Crystals that contain sulfur: calculated c-axis phonon-limited hole mobility at 300 K, c-axis phonon-limited electron mobility at 300 K, Young's modulus and mean nearest-neighbour distance

The table below collects the calculated c-axis phonon-limited hole mobility at 300 K, c-axis phonon-limited electron mobility at 300 K, Young's modulus and mean nearest-neighbour distance of 6 crystals that contain sulfur, obtained with PBEsol in Quantum ESPRESSO. Mobilities combine HSE06 bands (VASP) with GGA electron–phonon couplings (Quantum ESPRESSO).

```
crystal	c-axis phonon-limited hole mobility at 300 K (cm²/(V s))	c-axis phonon-limited electron mobility at 300 K (cm²/(V s))	Young's modulus (GPa)	mean nearest-neighbour distance (Å)
SiS2 (I-42d)	22.1	150.2	47	2.1408
CdS (NiAs type)	11.9	449.5	45	2.7187
Zn2TeS (P3m1)	29.6	483.5	70	2.3992
Zn2SeS (P3m1)	27.3	506.2	80	2.3527
Cd2SeS (P-6m2)	5.1	624.5	36	2.7612
Cd2TeS (P-4m2)	59.1	673.6	41	2.6212
```

As a rule, the mean nearest-neighbour distance tends to be smaller where the Young's modulus is higher. One exception is CdS: its Young's modulus is higher than that of Cd2TeS (45 GPa against 41 GPa), yet its mean nearest-neighbour distance, 2.7187 Å, is larger than that of Cd2TeS, 2.6212 Å. At the top of the range in Young's modulus stands Zn2SeS with 80 GPa, while Cd2SeS, with 36 GPa, sits at the bottom. The 3 crystals that contain cadmium have a mean Young's modulus of 41 GPa, the others one of 66 GPa.